Point defects in crystals that contain aluminium: change in volume per atom, substitution energy and distance to the site's neighbours

For 8 point defects in crystals that contain aluminium, the table gives the change in volume per atom, substitution energy and distance to the site's neighbours that VASP yields at the PBE level.

```
crystal     crystal structure                      defect  change in volume (%)  substitution energy (eV)  mean distance to neighbours (Å)
Nb2AlC                   R-3m   P-doped, cell of 28 atoms                  3.04                      1.46                             2.35
TiAl                  WC type  Pb-doped, cell of 36 atoms                  1.80                      0.93                             2.96
Al3GaPN3                 P3m1  In-doped, cell of 32 atoms                  1.74                      2.53                             2.17
AlRu                CsCl type  Ag-doped, cell of 32 atoms                  0.85                      0.55                             2.70
Sc2Al2InN5               R-3m  Ga-doped, cell of 40 atoms                  0.63                      2.20                             2.16
TiTaNbAl9                Fmm2  Zn-doped, cell of 36 atoms                 -0.02                      0.37                             2.83
AlInSbP                   R3m  Se-doped, cell of 28 atoms                 -0.99                     -0.85                             2.69
TaAlO4                 I4_1md  Si-doped, cell of 36 atoms                 -1.02                      2.60                             1.85
```

The substitution energy ranges from -0.85 eV for Se-doped AlInSbP to 2.60 eV for Si-doped TaAlO4. A larger distance to the site's neighbours tends to go with a lower substitution energy in this set. One exception involves Pb-doped TiAl and Se-doped AlInSbP. The distance to the site's neighbours of Pb-doped TiAl is larger (2.96 Å against 2.69 Å), but its substitution energy is higher (0.93 eV against -0.85 eV). Compare Ag-doped AlRu and Se-doped AlInSbP: the distance to the site's neighbours is almost equal (2.70 Å, 2.69 Å), whereas the substitution energy differs clearly (0.55 eV, -0.85 eV). The study treats neutral defects only and takes the pure elements as the source and sink of exchanged atoms.